Table of Poisson's ratio and lattice parameter a, calculated with SevenNet-l3i5+D3(BJ) in SevenNet, covering 6 crystals with the zinc-blende structure.

| crystal | Poisson's ratio | a (Å) |
|---|---|---|
| InAs | 0.3356 | 6.118 |
| AlAs | 0.3204 | 5.670 |
| GaAs | 0.3169 | 5.683 |
| BAs | 0.3045 | 4.773 |
| GaN | 0.2867 | 4.518 |
| SiC | 0.2499 | 4.347 |

The highest Poisson's ratio in the table is that of InAs (0.3356), the lowest that of SiC (0.2499). Where the lattice parameter a is larger, the Poisson's ratio tends to be higher as well. GaAs goes against this: its lattice parameter a is larger than that of AlAs (5.683 Å against 5.670 Å), yet its Poisson's ratio of 0.3169 is lower than the 0.3204 of AlAs. In the series BAs 0.3045, AlAs 0.3204, GaAs 0.3169, InAs 0.3356, where a single element is exchanged down its group, the Poisson's ratio does not move consistently either way.